## Results for crystals with the zinc-blende structure: lattice parameter a and effective hole mass

We computed the lattice parameter a and effective hole mass of 6 crystals with the zinc-blende structure at the PBE+D4 level in CP2K, and the table gathers the values. The mean atomic mass listed alongside is simply derived from each formula.

| crystal | a (Å) | mean atomic mass (u) | hole mass (mₑ) |
|---|---|---|---|
| GaAs | 5.68 | 72 | 0.059 |
| CdSe | 6.14 | 96 | 0.146 |
| BAs | 4.77 | 43 | 0.236 |
| CdS | 5.86 | 72 | 0.279 |
| BP | 4.50 | 21 | 0.284 |
| SiC | 4.34 | 20 | 0.504 |

Looking at the effective hole mass, the largest value belongs to SiC (0.504 mₑ) and the smallest to GaAs (0.059 mₑ). Crystals with a higher mean atomic mass mostly show a smaller effective hole mass, although not every pair need follow this. One exception is given by CdSe and GaAs: the mean atomic mass is higher for CdSe (96 u) than for GaAs (72 u), while the effective hole mass is larger for CdSe (0.146 mₑ) than for GaAs (0.059 mₑ).